## Distance to the site's neighbours and change in volume per atom of phosphorus-doped crystals

For 10 phosphorus-doped crystals, the distance to the site's neighbours and change in volume per atom given below were calculated with HSE06, using VASP.

| crystal | crystal structure | defect | mean distance to neighbours (Å) | change in volume (%) |
|---|---|---|---|---|
| Mg8SiGe3 | Pm-3m | P-doped, cell of 24 atoms | 2.77 | -1.392 |
| InAgSe2 | I-42d | P-doped, cell of 40 atoms | 2.48 | -0.899 |
| PbTe | rock salt | P-doped, cell of 32 atoms | 3.12 | -0.092 |
| GeN2 | Pa-3 | P-doped, cell of 24 atoms | 1.98 | 0.152 |
| AlAs | zinc blende | P-doped, cell of 54 atoms | 2.51 | 0.250 |
| Mg3BN3 | P4/mmm | P-doped, cell of 56 atoms | 2.36 | 3.710 |
| CuScO2 | P6_3/mmc | P-doped, cell of 32 atoms | 1.98 | 3.889 |
| In2O3 | R-3c | P-doped, cell of 30 atoms | 2.57 | 5.144 |
| Li3NbO4 | I-43m | P-doped, cell of 32 atoms | 2.44 | 7.069 |
| Zr3GeO8 | I-42m | P-doped, cell of 24 atoms | 2.53 | 9.090 |

The values show no systematic dependence of the change in volume per atom on the distance to the site's neighbours. Although their distance to the site's neighbours is almost equal, 2.48 Å for P-doped InAgSe2 and 2.44 Å for P-doped Li3NbO4, the two differ clearly in change in volume per atom: -0.899 % against 7.069 %.